# Listing of outward shift of the neighbours and maximum shift of a host atom for point defects in crystals that contain antimony

Runs with r2SCAN in VASP give the outward shift of the neighbours and maximum shift of a host atom of 14 point defects in crystals that contain antimony shown below.

<table>
<tr><th>crystal</th><th>crystal structure</th><th>defect</th><th>mean outward shift of neighbours (Å)</th><th>max. shift of a host atom (Å)</th></tr>
<tr><td>In3SbAs2</td><td>Cm</td><td>In vacancy (site 1 of 6), cell of 23 atoms</td><td>−0.630</td><td>2.25</td></tr>
<tr><td>AlB3Sb2P2</td><td>Cmm2</td><td>P vacancy, cell of 31 atoms</td><td>−0.483</td><td>2.26</td></tr>
<tr><td>GaSb</td><td>wurtzite</td><td>Sb vacancy, cell of 35 atoms</td><td>−0.224</td><td>0.56</td></tr>
<tr><td>Al5GaSb2P4</td><td>Cm</td><td>Sb vacancy (next to 4 Al), cell of 23 atoms</td><td>−0.173</td><td>0.83</td></tr>
<tr><td>Al3GaSb3As</td><td>R3m</td><td>As vacancy, cell of 31 atoms</td><td>−0.165</td><td>0.88</td></tr>
<tr><td>InAlSb2</td><td>P-4m2</td><td>Sb vacancy, cell of 31 atoms</td><td>−0.139</td><td>0.70</td></tr>
<tr><td>Al2Ga2Sb3As</td><td>Pm</td><td>Ga-on-Sb antisite (site 1 of 3), cell of 32 atoms</td><td>−0.138</td><td>0.21</td></tr>
<tr><td>SbTe2I</td><td>Pmma</td><td>I vacancy, cell of 31 atoms</td><td>−0.067</td><td>0.26</td></tr>
<tr><td>PtSb2</td><td>Pa-3</td><td>Sb vacancy, cell of 23 atoms</td><td>−0.022</td><td>0.28</td></tr>
<tr><td>KCdSb</td><td>P4/nmm</td><td>Sb-on-Cd antisite, cell of 24 atoms</td><td>0.054</td><td>0.12</td></tr>
<tr><td>BiSbO4</td><td>C2/c</td><td>Bi-on-Sb antisite, cell of 36 atoms</td><td>0.103</td><td>0.13</td></tr>
<tr><td>In4SbAsP2</td><td>R3m</td><td>Sb-on-In antisite (next to 1 P and 3 Sb), cell of 32 atoms</td><td>0.127</td><td>0.20</td></tr>
<tr><td>Ga3In2Sb2P3</td><td>R3m</td><td>Sb-on-Ga antisite (next to 4 P), cell of 30 atoms</td><td>0.214</td><td>0.32</td></tr>
<tr><td>Al2SbAs</td><td>R3m</td><td>Sb-on-Al antisite (next to 3 As and 1 Sb), cell of 28 atoms</td><td>0.263</td><td>0.35</td></tr>
</table>

Across the table, maximum shifts of a host atom and outward shifts of the neighbours mostly move in opposite directions. Exceptions exist, among them the Sb-on-Al antisite in Al2SbAs and the Ga-on-Sb antisite in Al2Ga2Sb3As. The maximum shift of a host atom of the Sb-on-Al antisite in Al2SbAs is larger (0.35 Å versus 0.21 Å), while its outward shift of the neighbours is larger (0.263 Å versus −0.138 Å). The largest maximum shift of a host atom belongs to the P vacancy in AlB3Sb2P2 (2.26 Å), the smallest to the Sb-on-Cd antisite in KCdSb (0.12 Å).